## Maximum atomic spin moment and mean nearest-neighbour distance across a set of crystals that contain sulfur

In the unnamed code, with rVV10, the maximum atomic spin moment and mean nearest-neighbour distance were calculated for 13 crystals that contain sulfur, and the table reports the results. The column of mean atomic mass needs no calculation, since it follows from the formula.

| crystal | structure | max. spin moment of an atom (μB) | mean nearest-neighbour distance (Å) | mean atomic mass (u) |
|---|---|---|---|---|
| VWTe3S | P3m1 | 0.9 | 2.646 | 108.3 |
| ReSnSe2S2 | P-3m1 | 0.8 | 2.593 | 87.8 |
| PtReW2S8 | P3m1 | 0.2 | 2.446 | 83.8 |
| PtMoSeS3 | Pm | 0.1 | 2.397 | 77.7 |
| TiTeS | P-6m2 | 0.1 | 2.651 | 69.2 |
| TiGaS2Br2 | Pmm2 | 0.6 | 2.527 | 56.9 |
| ZnCoS2 | P-4m2 | 2.0 | 2.365 | 47.1 |
| NbFeS4 | P-6m2 | 1.6 | 2.406 | 46.2 |
| CrCoCuS4 | P222 | 1.5 | 2.189 | 43.2 |
| VGe2PS5 | P3m1 | 1.6 | 2.491 | 43.1 |
| CrS2 | P-3m1 | 2.2 | 2.370 | 38.7 |
| CoPS3 | C2/m | 0.8 | 2.149 | 37.2 |
| FeC2S2N2 | P-1 | 1.6 | 1.417 | 24.6 |

Crystals with a higher mean atomic mass mostly have a larger mean nearest-neighbour distance as well. An exception is PtMoSeS3 against VGe2PS5: PtMoSeS3 has the higher mean atomic mass of the two (77.7 u against 43.1 u), yet its mean nearest-neighbour distance of 2.397 Å is smaller than that of VGe2PS5 (2.491 Å).